**Computed values: band gap and net spin moment per atom of crystals that contain chlorine**

Calculations with HSEsol in the unnamed plane-wave code gave the band gap and net spin moment per atom of 7 crystals that contain chlorine. These values are collected in the table. The structures used here come from an earlier relaxation with rVV10.

\begin{tabular}{lrr}
\hline
crystal & band gap (eV) & net moment per atom (μB) \\
\hline
FeBrCl (P3m1) & 0.00 & 1.3 \\
CoCl2 (CdI2 type) & 4.02 & 1.0 \\
Co2CCl2 (P-3m1) & 0.00 & 0.5 \\
WMoBi2Cl2 (P-6m2) & 0.00 & 0.3 \\
VSnAs2Cl2 (P2/m) & 0.00 & 0.2 \\
NiCl2 (R-3m) & 3.91 & 0.0 \\
CrCl3 (R-3) & 3.90 & 0.0 \\
\hline
\end{tabular}

The table shows no clear relation between the net spin moment per atom and the band gap.